The table gives density and volume per atom for 10 crystals that contain vanadium, calculated with r2SCAN in VASP. The mean atomic masses are fixed by the formulas and were not calculated.

| crystal | structure | mean atomic mass (u) | density (g/cm³) | volume per atom (Å³) |
|---|---|---|---|---|
| Zr2NbVO8 | I-4 | 37.86 | 5.782 | 10.9 |
| VMoN2 | P-6m2 | 43.73 | 7.789 | 9.3 |
| V2GaC | P6_3/mmc | 45.90 | 6.457 | 11.8 |
| V2IrRuO6 | R3 | 49.12 | 7.905 | 10.3 |
| ZrVP | Pnma | 57.71 | 6.269 | 15.3 |
| HfVCN | R3m | 63.86 | 10.193 | 10.4 |
| VSe | Cmcm | 64.96 | 5.841 | 18.5 |
| V3Sb | Pm-3n | 68.65 | 7.706 | 14.8 |
| Ta2V3Si | P6_3/mmc | 90.47 | 10.290 | 14.6 |
| VAg3 | Cu3Au type | 93.64 | 8.978 | 17.3 |

Volume per atom and mean atomic mass tend to rise together in this table. An exception is Zr2NbVO8. Its volume per atom, 10.9 Å³, is larger than that of V2IrRuO6, 10.3 Å³, but its mean atomic mass, 37.86 u, is lower than the 49.12 u of V2IrRuO6. Mean atomic mass values of 45.90 u for V2GaC and 63.86 u for HfVCN give another exception: the mean atomic mass of V2GaC is lower, although its volume per atom is larger (11.8 Å³ against 10.4 Å³). The largest volume per atom is that of VSe, at 18.5 Å³, and the smallest is that of VMoN2, at 9.3 Å³. Calculations of this kind do not establish that all of these crystals can be made. Some exist only on paper.